## Data brief on crystals of space group Cmmm that contain nickel: net spin moment per atom and density of states near the Fermi level

I ran PBE calculations in FLEUR on 12 crystals of space group Cmmm that contain nickel, and the table below collects their net spin moment per atom and density of states near the Fermi level. I used structures that had already been relaxed with PBEsol. Unlike the other columns, the mean atomic mass follows from the formula alone.

| crystal | mean atomic mass (u) | net moment per atom (μB) | DOS within 0.2 eV of the Fermi level (states/eV per atom) |
|---|---|---|---|
| Ni3Pd | 70.62 | 0.6 | 1.6 |
| Ni5Pd2Pt | 87.67 | 0.6 | 1.5 |
| Ni3Pt | 92.79 | 0.5 | 1.5 |
| Co2Ni5Pt | 75.80 | 0.9 | 1.4 |
| Fe7Ni | 56.20 | 2.2 | 1.1 |
| Co2NiPt3 | 126.97 | 0.9 | 1.1 |
| Fe2CoNi | 57.33 | 1.8 | 1.0 |
| Fe5Co4Ni | 57.36 | 2.1 | 0.9 |
| Fe4Co5Ni | 57.67 | 2.0 | 0.9 |
| Fe3Co2Ni | 57.35 | 2.0 | 0.9 |
| Mn3Co2Ni | 56.90 | 2.1 | 0.8 |
| Fe2Ni5Pt | 75.03 | 1.2 | 0.8 |

The largest net spin moment per atom in the table belongs to Fe7Ni, at 2.2 μB, and the smallest to Ni3Pt, at 0.5 μB. On the whole, a larger net spin moment per atom mostly comes with a lower mean atomic mass here. Compare Co2Ni5Pt with Ni3Pd: Co2Ni5Pt has the larger net spin moment per atom (0.9 μB versus 0.6 μB), but a mean atomic mass (75.80 u) that is higher than that of Ni3Pd (70.62 u). The 5 crystals that contain platinum have a mean net spin moment per atom of 0.8 μB. The others average 1.8 μB.